### Computed volume per atom, minimum direct gap and formation energy for a set of crystals that contain selenium

For each of 8 crystals that contain selenium, the volume per atom, minimum direct gap and formation energy were calculated using LDA as implemented in SIESTA, and the results are collected in the following table.

| crystal | volume per atom (Å³) | minimum direct gap (eV) | formation energy (eV/atom) |
|---|---|---|---|
| Mg3Se2S (Imm2) | 24.7 | 2.71 | -1.348 |
| Mo2Se3S (P-6m2) | 18.9 | 0.80 | -0.805 |
| Cd2SeS (R3m) | 25.7 | 0.70 | -0.614 |
| Cd4Hg2SeS5 (P3m1) | 24.9 | 0.29 | -0.555 |
| SnPbSe2 (Amm2) | 26.2 | 0.36 | -0.509 |
| InAgSeS (Cc) | 25.1 | 0.16 | -0.424 |
| Pb6TeSe5 (P-6m2) | 35.4 | 0.79 | -0.390 |
| Ta2Se5 (Pbam) | 26.9 | 0.57 | -0.343 |

In most cases, a crystal whose volume per atom is larger also has a formation energy that is higher. The trend does not hold for Mg3Se2S and Mo2Se3S. The volume per atom is larger for Mg3Se2S (24.7 Å³) than for Mo2Se3S (18.9 Å³), but the formation energy of Mg3Se2S, -1.348 eV/atom, is lower than the -0.805 eV/atom of Mo2Se3S. Mg3Se2S and InAgSeS have almost the same volume per atom (24.7 Å³ and 25.1 Å³) but clearly different values of formation energy (-1.348 eV/atom and -0.424 eV/atom). Across the table, the volume per atom is largest for Pb6TeSe5 (35.4 Å³) and smallest for Mo2Se3S (18.9 Å³).